## Surface energy, work function and density of states near the Fermi level of films with (100) faces

This section treats 17 films with (100) faces. The table gives their surface energy, work function and density of states near the Fermi level, each computed with r2SCAN in the unnamed plane-wave code.

| crystal | crystal structure | film | surface energy (J/m²) | work function (eV) | DOS within 0.2 eV of the Fermi level (states/eV per atom) |
|---|---|---|---|---|---|
| TaNb4Ru5(100) | C2/m | 13.2 Å | 2.48 | 3.9 | 0.6 |
| RuSn2(100) | I4/mcm | 6.4 Å | 0.93 | 4.1 | 0.3 |
| RuWN(100) | P4/nmm | 4.2 Å | 2.27 | 4.7 | 0.6 |
| Ni2SiGe(100) | P2_1 | 13.6 Å | 0.56 | 4.7 | 0.4 |
| TaW(100) | Cmmm | 11.1 Å | 3.73 | 4.0 | 1.0 |
| ZrTiSi3Ge(100) | C2 | 10.9 Å | 1.54 | 4.0 | 0.5 |
| CoNiSi2(100) | P2_1 | 8.8 Å | 2.09 | 5.1 | 0.5 |
| Ti2N(100) | rutile | 19.8 Å | 3.04 | 3.5 | 0.6 |
| NiRhAs(100) | P4/nmm | 12.4 Å | 1.66 | 4.9 | 0.4 |
| WO2(100) | rutile | 10.0 Å | 1.80 | 5.9 | 0.3 |
| CaCo2Si2(100) | I4/mmm | 5.8 Å | 1.98 | 4.1 | 0.8 |
| Al2NiPt(100) | I4/mmm | 10.4 Å | 1.46 | 4.8 | 0.4 |
| PdSi(100) | Pnma | 8.3 Å | 1.65 | 4.9 | 0.3 |
| Ta2Mo2CN(100) | I-4m2 | 4.3 Å | 2.14 | 4.0 | 0.7 |
| In(100) | I4/mmm | 16.8 Å | 0.38 | 4.0 | 0.4 |
| AlCu3Pt4(100) | I4/mmm | 9.9 Å | 1.96 | 5.0 | 0.3 |
| TiTaSi4(100) | Amm2 | 3.5 Å | 2.11 | 4.7 | 0.7 |

Crystals with a higher density of states near the Fermi level mostly have a higher surface energy as well. One exception concerns Ni2SiGe(100) and WO2(100): Ni2SiGe(100) has the higher density of states near the Fermi level, 0.4 states/eV per atom compared with 0.3 states/eV per atom, but its surface energy, 0.56 J/m², is lower than the 1.80 J/m² of WO2(100). TaW(100) shows the highest surface energy in the table (3.73 J/m²), while In(100) shows the lowest (0.38 J/m²). Averaged over the 4 crystals that contain tantalum, the surface energy is 2.62 J/m². For the rest of the table it is 1.64 J/m².